## Surface energy and mean nearest-neighbour distance of films with (11-20) faces that contain bismuth

Below are 15 films with (11-20) faces that contain bismuth. The surface energy and mean nearest-neighbour distance shown for them are PET-OMAD-S results from UPET.

| crystal | crystal structure | film | surface energy (J/m²) | mean nearest-neighbour distance (Å) |
|---|---|---|---|---|
| BiP(11-20) | R3m | 6.1 Å | 0.8 | 2.61 |
| Pd2PtBi3(11-20) | R-3c | 7.4 Å | 0.7 | 2.76 |
| CaZrBi2(11-20) | R-3m | 4.3 Å | 0.6 | 2.94 |
| BiSb(11-20) | R3m | 6.7 Å | 0.6 | 2.90 |
| BiSb3(11-20) | R3m | 6.6 Å | 0.6 | 2.87 |
| ZnSiBiAs(11-20) | R3m | 6.2 Å | 0.5 | 2.44 |
| NaBiS2(11-20) | R-3m | 12.2 Å | 0.5 | 2.66 |
| AlInBiAs(11-20) | R3m | 11.2 Å | 0.4 | 2.57 |
| Ga2BiSb(11-20) | R3m | 11.2 Å | 0.4 | 2.66 |
| Ga2InBiSb2(11-20) | P3m1 | 6.7 Å | 0.4 | 2.69 |
| AlGaBiAs(11-20) | R3m | 4.3 Å | 0.4 | 2.50 |
| Ga2InBiAs2(11-20) | P3m1 | 6.4 Å | 0.4 | 2.55 |
| TlBiTeSe(11-20) | R3m | 4.3 Å | 0.3 | 2.83 |
| NaBiF4(11-20) | R-3m | 4.0 Å | 0.3 | 2.20 |
| InBi(11-20) | NiAs type | 8.7 Å | 0.2 | 3.11 |

Does the mean nearest-neighbour distance follow the surface energy? In this table, not in any clear way. InBi(11-20) has the largest mean nearest-neighbour distance here, 3.11 Å. NaBiF4(11-20) has the smallest, 2.20 Å.